I ran LDA calculations in CP2K for 9 crystals of space group Pnma and collected their band gap and volume per atom in the table below. I derived the mean atomic mass from each formula. It is not an output of the calculations.

```
crystal,band gap (eV),mean atomic mass (u),volume per atom (Å³)
CuPSe,0.0,57.83,18.709
ZrSi,0.0,59.65,16.921
CuAsS,0.0,56.84,18.524
SbAsSe3,0.2,86.72,24.604
Ca3GeS,0.6,44.98,26.455
LaInO3,2.8,60.35,13.749
InPO4,3.0,34.96,12.127
GaPO4,3.8,27.45,10.316
AlPO4,5.7,20.33,9.619
```

No crystal in the table exceeds Ca3GeS in volume per atom (26.455 Å³), and none falls below AlPO4 (9.619 Å³). Crystals with a larger volume per atom tend to have a smaller band gap, though not in every case.

I find that Ca3GeS and ZrSi break the tendency. Ca3GeS has the larger volume per atom (26.455 Å³ to 16.921 Å³), while its band gap, 0.6 eV, is larger than that of ZrSi, 0.0 eV. The 4 crystals that contain oxygen have a mean volume per atom of 11.453 Å³. For the others the mean is 21.043 Å³. I see a steady increase of the volume per atom in AlPO4 9.619 Å³, GaPO4 10.316 Å³, InPO4 12.127 Å³, where one element moves down its group from one crystal to the next.

As usual with LDA, these band gaps are probably smaller than measured ones. Volumes from LDA are usually a little smaller than measured, so the densities here are likely slightly high.